# Calculated maximum zone-centre phonon frequency without LO shift, elastic constant C44 and effective hole mass of crystals that contain cobalt

This table contains 7 crystals that contain cobalt. Their maximum zone-centre phonon frequency without LO shift, elastic constant C44 and effective hole mass were computed in VASP with PBE. Unlike the other columns, the mean atomic mass follows directly from the formula.

```
crystal                max. phonon at Γ, no LO shift (cm⁻¹)  mean atomic mass (u)  C44 (GPa)  hole mass (mₑ)
Nb2MnCoSb2 (R3m)                                        302                    91       87.4           0.620
Zr4Co4Sb3As (P-43m)                                     256                    87       67.8           1.394
Zr4Co4Sb3P (P-43m)                                      262                    83       66.6           1.652
ZrCoAs (half-Heusler)                                   245                    75       76.5           1.232
GaCo4AuS8 (F-43m)                                       421                    54       56.3           2.563
Li2TaCo3O8 (R-3m)                                       690                    36       54.4           2.708
MgCoO2 (P3m1)                                           527                    29       34.0           3.784
```

No exception is found: the order by elastic constant C44 is the order by effective hole mass turned around. For the 3 entries that contain antimony, the mean elastic constant C44 comes to 73.9 GPa. The other entries give a mean of 55.3 GPa.